**Exercise: elastic constant C11, band gap and effective electron mass for a set of crystals that contain sulfur**

The table below lists the elastic constant C11, band gap and effective electron mass of 6 crystals that contain sulfur, all calculated with AM05 in SIESTA.

\begin{tabular}{lrrrr}
\hline
crystal & structure & C11 (GPa) & band gap (eV) & electron mass (mₑ) \\
\hline
Mg2SeS & P-4m2 & 82.19 & 2.90 & 0.234 \\
Zn6Se5S & P3m1 & 106.37 & 1.62 & 0.122 \\
Be2TeS & P-4m2 & 156.68 & 1.56 & 0.276 \\
SrCu2S2 & I4/mmm & 149.72 & 0.96 & 0.261 \\
Cd2SeS & P-4m2 & 89.18 & 0.94 & 0.096 \\
PbS & rock salt & 137.89 & 0.42 & 0.146 \\
\hline
\end{tabular}

The effective electron mass and the elastic constant C11 broadly rise together: the crystals with a larger effective electron mass are, for the most part, those with a higher elastic constant C11. This does not hold for every pair. Although the effective electron mass of Mg2SeS (0.234 mₑ) is larger than that of Zn6Se5S (0.122 mₑ), the elastic constant C11 of Mg2SeS is lower: 82.19 GPa against 106.37 GPa. The highest elastic constant C11 in the table belongs to Be2TeS, at 156.68 GPa, and the lowest to Mg2SeS, at 82.19 GPa.